For 14 hydrogen interstitials, the maximum gap near the Fermi level and defect formation energy were calculated with PBEsol using GPAW and are given below.

```
crystal	crystal structure	defect	max. gap near the Fermi level (eV)	defect formation energy (eV)
Si7Sn	R3m	H interstitial, cell of 33 atoms	0.22	1.12
RuSi	P2_13	H interstitial, cell of 33 atoms	0.27	0.62
Si3Ge	Cm	H interstitial, cell of 25 atoms	0.32	1.38
SnSeS	I4_1md	H interstitial, cell of 25 atoms	0.40	0.23
AlP	I-4m2	H interstitial, −2% biaxial strain in the (001) plane, cell of 33 atoms	0.83	1.87
ZrHfPb2O6	R3m	H interstitial, cell of 31 atoms	0.86	2.32
NiF2	rutile	H interstitial, cell of 25 atoms	0.95	1.15
Mg3B2O6	Pnnm	H interstitial, cell of 45 atoms	3.06	3.10
ZrTiO4	I4_1/a	H interstitial, cell of 25 atoms	3.16	1.60
BaZrO3	cubic perovskite	H interstitial, cell of 36 atoms	3.19	2.04
LiHS	Ama2	H interstitial, cell of 49 atoms	3.21	1.88
ZrO2	Pca2_1	H interstitial, cell of 25 atoms	3.81	2.08
SiO2	Pnnm	H interstitial, +0.8% biaxial strain in the (100) plane, cell of 25 atoms	5.29	5.31
Al2O3	R-3	H interstitial, cell of 71 atoms	5.71	4.07
```

The defect formation energy spans from 0.23 eV for the H interstitial in SnSeS to 5.31 eV for the H interstitial in SiO2. Crystals with a larger maximum gap near the Fermi level tend to have a higher defect formation energy as well.

Compared with the H interstitial in ZrHfPb2O6, the H interstitial in ZrTiO4 has a larger maximum gap near the Fermi level, 3.16 eV against 0.86 eV, and nevertheless a lower defect formation energy, 1.60 eV against 2.32 eV. Averaged over the 7 crystals that contain oxygen, the defect formation energy is 2.93 eV. The remaining crystals average 1.18 eV.